Table of crystals of space group Pm that contain silicon with volume per atom, formation energy and lattice parameter b

For 15 crystals of space group Pm that contain silicon I ran PBE calculations in GPAW. The table gives the resulting volume per atom, formation energy and lattice parameter b. The mean atomic mass is not computed. I derived it from the formula.

```json
[
  {"crystal": "Si3Sn2C3", "volume per atom (Å³)": 17.305, "formation energy (eV/atom)": 0.669, "mean atomic mass (u)": 44.7, "b (Å)": 2.713},
  {"crystal": "TiPd2PtSi4", "volume per atom (Å³)": 15.290, "formation energy (eV/atom)": -0.492, "mean atomic mass (u)": 71.0, "b (Å)": 3.201},
  {"crystal": "Si5Ge2SnC4", "volume per atom (Å³)": 15.416, "formation energy (eV/atom)": 0.383, "mean atomic mass (u)": 37.7, "b (Å)": 3.320},
  {"crystal": "Co2Ni2SiGe3", "volume per atom (Å³)": 13.136, "formation energy (eV/atom)": -0.326, "mean atomic mass (u)": 60.2, "b (Å)": 3.365},
  {"crystal": "Pd2Ir2Si3Ge", "volume per atom (Å³)": 15.265, "formation energy (eV/atom)": -0.562, "mean atomic mass (u)": 94.3, "b (Å)": 3.582},
  {"crystal": "Ti4CoNi3Si4", "volume per atom (Å³)": 13.193, "formation energy (eV/atom)": -0.832, "mean atomic mass (u)": 44.9, "b (Å)": 3.664},
  {"crystal": "Ti3WSi4", "volume per atom (Å³)": 14.688, "formation energy (eV/atom)": -0.567, "mean atomic mass (u)": 55.0, "b (Å)": 3.687},
  {"crystal": "HfV3Si4", "volume per atom (Å³)": 14.374, "formation energy (eV/atom)": -0.452, "mean atomic mass (u)": 55.5, "b (Å)": 3.698},
  {"crystal": "Si5Ge2C", "volume per atom (Å³)": 18.527, "formation energy (eV/atom)": 0.286, "mean atomic mass (u)": 37.2, "b (Å)": 3.716},
  {"crystal": "Si5Sn2C", "volume per atom (Å³)": 20.724, "formation energy (eV/atom)": 0.328, "mean atomic mass (u)": 48.7, "b (Å)": 3.821},
  {"crystal": "Hf3MoSi4", "volume per atom (Å³)": 16.526, "formation energy (eV/atom)": -0.630, "mean atomic mass (u)": 93.0, "b (Å)": 3.862},
  {"crystal": "Si7Ge", "volume per atom (Å³)": 20.889, "formation energy (eV/atom)": 0.010, "mean atomic mass (u)": 33.7, "b (Å)": 3.895},
  {"crystal": "Si5Ge2Sn", "volume per atom (Å³)": 22.948, "formation energy (eV/atom)": 0.072, "mean atomic mass (u)": 50.5, "b (Å)": 4.021},
  {"crystal": "Si5GeSn2", "volume per atom (Å³)": 24.332, "formation energy (eV/atom)": 0.097, "mean atomic mass (u)": 56.3, "b (Å)": 4.094},
  {"crystal": "Mg3In3SiGe", "volume per atom (Å³)": 23.308, "formation energy (eV/atom)": 0.031, "mean atomic mass (u)": 64.8, "b (Å)": 4.296}
]
```

Where the lattice parameter b is larger, the volume per atom is mostly larger as well. One exception: HfV3Si4 has a larger lattice parameter b than Si3Sn2C3, 3.698 Å against 2.713 Å, but its volume per atom is smaller, 14.374 Å³ against 17.305 Å³.